### Results for crystals of space group I4mm that contain oxygen, band gap, formation energy and mean nearest-neighbour distance

What follows is a table of band gap, formation energy and mean nearest-neighbour distance for 19 crystals of space group I4mm that contain oxygen, computed with PBEsol in Quantum ESPRESSO 7.5.

```
crystal        band gap (eV)  formation energy (eV/atom)  mean nearest-neighbour distance (Å)
SrLaScO4                3.30                      -3.346                                2.134
BaSrTi2O6               1.84                      -3.244                                2.078
Ba2CaTi4PbO12           1.78                      -3.010                                2.059
Sr3HfGeO7               2.75                      -2.895                                2.093
Ca3HfGeO7               2.93                      -2.849                                2.032
SrLi2TaNbO7             1.61                      -2.822                                2.026
Sr3NbGaO7               0.50                      -2.782                                2.083
Ba3TaRhO7               0.00                      -2.530                                2.157
HfTiPb2O6               2.25                      -2.508                                2.057
HfTiSn2O6               1.44                      -2.461                                2.008
TaVO5                   0.16                      -2.435                                1.797
HfTiGe2O6               1.49                      -2.312                                1.953
Zr2TiSnPb4O12           2.33                      -2.236                                2.088
SrCaRuO4                0.00                      -2.194                                2.058
BaSrRuO4                0.00                      -2.162                                2.153
KLaRuO4                 0.00                      -2.036                                2.085
WSnO5                   2.19                      -1.736                                1.859
RuWO5                   0.00                      -1.373                                1.851
NaAgHgO2                0.00                      -0.582                                2.140
```

Ba3TaRhO7 has the largest mean nearest-neighbour distance here (2.157 Å), and TaVO5 the smallest (1.797 Å). Comparing formation energy with mean nearest-neighbour distance across the table, I don't see a clear pattern. Going down the group in HfTiGe2O6 1.953 Å, HfTiSn2O6 2.008 Å, HfTiPb2O6 2.057 Å, the mean nearest-neighbour distance rises at every step.